Table of longitudinal speed of sound, elastic constant C11 and elastic constant C13 for crystals of space group P3m1

Below are calculated values of the longitudinal speed of sound, elastic constant C11 and elastic constant C13 for 8 crystals of space group P3m1. The method is PET-OMAD-S, and the program is UPET.

| crystal | longitudinal speed of sound (km/s) | C11 (GPa) | C13 (GPa) |
|---|---|---|---|
| LuCuS2 | 3.9 | 118.2 | 56.63 |
| Be3Cd3Se5S | 4.3 | 85.9 | 40.00 |
| AlAgS2 | 5.1 | 123.0 | 58.35 |
| AlGaIn2P4 | 5.4 | 119.2 | 38.64 |
| TaWMoP3 | 6.0 | 296.9 | 185.93 |
| Si4Ge3Sn2C3 | 6.0 | 173.2 | 52.32 |
| Al2Ga4PN5 | 7.3 | 261.4 | 90.36 |
| AlB3P4 | 9.2 | 226.7 | 61.14 |

Of all crystals in the table, AlB3P4 has the highest longitudinal speed of sound, at 9.2 km/s. The lowest longitudinal speed of sound belongs to LuCuS2, at 3.9 km/s. Most crystals with a higher longitudinal speed of sound also have a higher elastic constant C11. The rule is not strict. AlB3P4 does not fit the pattern when set beside TaWMoP3. Its longitudinal speed of sound is higher (9.2 km/s against 6.0 km/s). Its elastic constant C11 is lower (226.7 GPa against 296.9 GPa).